Values of formation energy and lattice parameter a for crystals with the half-Heusler structure that contain antimony

Here you'll find 8 crystals with the half-Heusler structure that contain antimony. For each, the formation energy and lattice parameter a were calculated with SevenNet-0 in SevenNet.

```
crystal	formation energy (eV/atom)	a (Å)
YPtSb	-1.222	6.6265
ScPdSb	-1.053	6.3700
MnPtSb	-0.384	6.2341
HfRhSb	-0.219	6.3974
HfCuSb	0.129	6.5058
HfCoSb	0.135	6.3024
MnCoSb	0.291	5.9751
PtReSb	0.499	6.1645
```

Crystals with a larger lattice parameter a tend to have a lower formation energy. HfCuSb doesn't follow this tendency: its lattice parameter a is larger than that of ScPdSb (6.5058 Å against 6.3700 Å), yet its formation energy is higher (0.129 eV/atom against −1.053 eV/atom). The lattice parameter a ranges from 5.9751 Å for MnCoSb up to 6.6265 Å for YPtSb.